This table collects calculated minimum direct gap, density and volume per atom for 12 crystals of two elements. The calculations used mBEEF and were carried out in VASP. Unlike the other columns, the mean atomic mass follows from the formula alone.

```
crystal               minimum direct gap (eV)  density (g/cm³)  mean atomic mass (u)  volume per atom (Å³)
Rb2Te (antifluorite)                     2.70              3.1                 99.51                 52.82
MgTe (P4_2/mnm)                          3.41              3.6                 75.95                 35.22
CdS (P6_3mc)                             1.86              4.6                 72.23                 25.83
La2O3 (P-3m1)                            4.55              6.6                 65.16                 16.37
Al2Ru (Fddd)                             1.25              6.3                 51.68                 13.59
Ga2O3 (R-3c)                             3.58              6.4                 37.49                  9.77
GeO2 (P3_121)                            4.29              4.1                 34.88                 14.09
Al4C3 (R-3m)                             2.50              3.0                 20.57                 11.31
KN3 (R-3m)                               4.62              1.6                 20.28                 20.46
SiO2 (P4_12_12)                          6.28              2.3                 20.03                 14.78
SiO2 (rutile)                            6.59              4.3                 20.03                  7.77
BeO (P4_2/mnm)                           8.47              2.9                 12.51                  7.12
```

As a rule, the mean atomic mass rises as the volume per atom rises, although individual crystals deviate. One exception is KN3 compared with Al2Ru. Its volume per atom of 20.46 Å³ exceeds the 13.59 Å³ of Al2Ru, while its mean atomic mass of 20.28 u is lower than the 51.68 u of Al2Ru. The tendency also fails for SiO2 (P4_12_12) relative to Ga2O3. The volume per atom of SiO2 (P4_12_12) is larger (14.78 Å³ compared with 9.77 Å³), whereas its mean atomic mass is lower, with 20.03 u compared with 37.49 u. Across the table, Rb2Te is at the top end of the volume per atom range with 52.82 Å³, and BeO is at the bottom end with 7.12 Å³.